Using VASP with HSEsol, band gaps were calculated for 9 crystals that contain nitrogen. The table gives the results. All calculations start from structures relaxed with r2SCAN+rVV10. The column for mean atomic mass is taken from the formula of each crystal.

| crystal | structure | band gap (eV) | mean atomic mass (u) |
|---|---|---|---|
| PdH12N6O4 | C2/m | 1.51 | 12 |
| B3PN2 | P-6m2 | 0.30 | 15 |
| AlBN2 | P3m1 | 3.31 | 16 |
| Al2B4P3N3 | Amm2 | 1.26 | 19 |
| B3AsN2 | P-6m2 | 0.32 | 23 |
| GaBN2 | Aem2 | 3.83 | 27 |
| InB2N3 | Fmm2 | 3.12 | 30 |
| Al2B4As3N3 | Amm2 | 1.09 | 30 |
| Al2B4Sb3N3 | Amm2 | 0.00 | 42 |

Within this set, the band gap cannot be read off from the mean atomic mass. At 3.83 eV, the band gap of GaBN2 is the largest in the set, while Al2B4Sb3N3 sits at the bottom with 0.00 eV. Series with one element replaced by the next heavier one in its group: Al2B4P3N3 1.26 eV, Al2B4As3N3 1.09 eV, Al2B4Sb3N3 0.00 eV. The band gap decreases at each step.